## Calculated formation energy, minimum optical phonon frequency, density and maximum zone-centre phonon frequency without LO shift of crystals of four elements

The table lists the calculated formation energy, minimum optical phonon frequency, density and maximum zone-centre phonon frequency without LO shift of 11 crystals of four elements. All values were obtained with PET-MAD-S 1.6 in UPET.

| crystal | structure | formation energy (eV/atom) | min. optical phonon at Γ (cm⁻¹) | density (g/cm³) | max. phonon at Γ, no LO shift (cm⁻¹) |
|---|---|---|---|---|---|
| Rb2GaAuH6 | Fm-3m | -0.05 | -892.3 | 5.9 | 961.45 |
| SnAs2Te2S2 | I-4m2 | 0.12 | -239.7 | 5.5 | 240.36 |
| La3Sc3Zn2C2 | P-4m2 | -0.27 | -38.4 | 5.2 | 519.06 |
| CsRbPb2Cl6 | P4/mmm | -1.75 | -32.8 | 3.9 | 253.06 |
| CsLaTeSe | Pmm2 | -1.62 | 22.3 | 3.8 | 168.33 |
| Zn4PTe2Br | Pmm2 | -0.56 | 26.6 | 4.9 | 362.94 |
| Zn2HgTe2S | P3m1 | -0.46 | 27.6 | 6.2 | 264.42 |
| Ca2CdSe2F2 | P-4m2 | -2.67 | 59.9 | 4.6 | 338.94 |
| YSc2GaN4 | Cm | -1.59 | 93.2 | 5.4 | 674.30 |
| Y3Sc2AlN6 | Cm | -1.85 | 111.8 | 5.1 | 649.99 |
| NbMo3C2N2 | Pmm2 | -0.54 | 179.4 | 8.5 | 630.08 |

Across the table, the density mostly increases with the formation energy. SnAs2Te2S2 and NbMo3C2N2 depart from this tendency. The formation energy of SnAs2Te2S2 is higher (0.12 eV/atom against -0.54 eV/atom), but its density is lower (5.5 g/cm³ against 8.5 g/cm³).

The formation energy ranges from -2.67 eV/atom for Ca2CdSe2F2 to 0.12 eV/atom for SnAs2Te2S2. The mean formation energy is -0.43 eV/atom among the 3 crystals that contain zinc and -1.24 eV/atom among the others. Phonon frequencies below zero in this table are imaginary frequencies written with a negative sign. They indicate that this form of the structure is not stable. These results do not establish that all listed crystals can be made, and some of them are known only on paper.